We calculated the effective electron mass and lattice parameter c of 6 crystals of space group Cmc2_1 that contain nitrogen with PBE in the unnamed plane-wave code. The results are collected in the table below.

```
crystal  electron mass (mₑ)   c (Å)
Ti2SN2                0.959  5.3840
Ti2N2O                0.941  5.4626
Sc3BN4                0.727  4.4890
Al3BN4                0.573  4.7629
B3P2N                 0.372  4.9441
ScIn2N3               0.231  5.6609
```

The lattice parameter c is largest for ScIn2N3, at 5.6609 Å, and smallest for Sc3BN4, at 4.4890 Å. There is no clear trend linking the lattice parameter c to the effective electron mass in this set of crystals. For the 3 crystals that contain boron, the mean lattice parameter c is 4.7320 Å, compared with 5.5025 Å for the others.